### Band gaps of crystals of 5 elements

Below are 7 crystals of 5 elements. The band gaps shown for them are r2SCAN results from GPAW. The structures were relaxed beforehand. That was done with PBE. The mean atomic mass is the exception among the columns. It follows from the formula alone.

```
crystal	structure	band gap (eV)	mean atomic mass (u)
BaCaYNbO6	F-43m	3.45	46
LiTaNbAgO6	C2	2.73	48
K3CrAgSeO8	P3m1	2.61	35
CsRbInAgCl6	F-43m	1.51	65
AlGaIn2Sb3As	Pmm2	0.16	96
ZrHfTiMoSi8	P2	0.00	53
CeYCu4Si2Ge2	P4mm	0.00	68
```

- Group the crystals. The 3 that contain oxygen have a mean band gap of 2.93 eV. The remaining ones have a mean of 0.42 eV.
- Now compare the mean atomic mass with the band gap. Crystals whose mean atomic mass is higher mostly have a smaller band gap. This is a tendency, not a strict rule.
- AlGaIn2Sb3As and ZrHfTiMoSi8 break the pattern. The mean atomic mass of AlGaIn2Sb3As is higher: 96 u against 53 u. But its band gap is larger: 0.16 eV against 0.00 eV.